### Results for crystals of space group P4/nmm that contain tellurium: lattice parameter a, band gap and density

Listed below are the lattice parameter a, band gap and density of 7 crystals of space group P4/nmm that contain tellurium. All values were calculated at the LDA level, with GPAW used throughout.

| crystal | a (Å) | band gap (eV) | density (g/cm³) |
|---|---|---|---|
| ZrSiTe | 3.695 | 0.000 | 6.8 |
| HfSiTe | 3.622 | 0.000 | 9.1 |
| NaCuTe | 4.260 | 0.731 | 5.7 |
| BaCuTeF | 4.322 | 0.772 | 6.8 |
| SrAgTeF | 4.243 | 1.329 | 6.8 |
| CaAgTeF | 4.054 | 1.366 | 6.4 |
| BaAgTeF | 4.452 | 1.534 | 7.1 |

The extremes of the lattice parameter a are given by BaAgTeF with 4.452 Å at the upper end and by HfSiTe with 3.622 Å at the lower end. A tendency is observed for the lattice parameter a to be larger where the band gap is larger. Not every pair fits. For CaAgTeF the band gap is 1.366 eV and the lattice parameter a is 4.054 Å. For NaCuTe they are 0.731 eV and 4.260 Å. The lattice parameter a of CaAgTeF is smaller, although its band gap is larger.

With LDA, band gaps are generally obtained smaller than the measured values.